# Results for films that contain nitrogen: mean nearest-neighbour distance, minimum direct gap and ionisation energy

Calculated values of mean nearest-neighbour distance, minimum direct gap and ionisation energy follow for 11 films that contain nitrogen. Method: LDA. Program: SIESTA.

```
crystal             crystal structure                    film  mean nearest-neighbour distance (Å)  minimum direct gap (eV)  ionisation energy (eV)
Si3N4(0001)                    P6_3/m                   7.3 Å                               1.6750                     1.81                     5.9
ZrSiN2F2(010)                       –   7 Å, F at the surface                               1.7453                     2.69                     6.1
ZnSiN2(11-20)                    P3m1                   7.6 Å                               1.7555                     1.22                     5.3
Zr3Si3N6Cl2F4(010)                  –  7 Å, Cl at the surface                               1.7997                     2.78                     6.0
Zr3Si3Br2N6F4(010)                  –  7 Å, Br at the surface                               1.8180                     2.80                     5.8
AlGaAsN(11-20)                   P3m1                   3.5 Å                               1.9512                     2.13                     5.5
ZnSnN2(11-20)                     R3m                   5.1 Å                               1.9544                     0.20                     5.4
Sc2Ga3N5(110)                       –  8 Å, Sc at the surface                               2.0596                     0.65                     3.1
ScN(11-20)                   P6_3/mmc                   9.2 Å                               2.0652                     0.68                     3.0
InN(110)                  zinc blende                   7.1 Å                               2.1000                     0.78                     5.6
Sc5InN6(100)                     C2/m                   6.8 Å                               2.1915                     0.67                     3.8
```

A higher ionisation energy tends to go with a smaller mean nearest-neighbour distance, though not in every case. Not every pair follows the tendency. InN(110) has a higher ionisation energy than ZnSiN2(11-20) (5.6 eV and 5.3 eV), but its mean nearest-neighbour distance is larger (2.1000 Å and 1.7555 Å).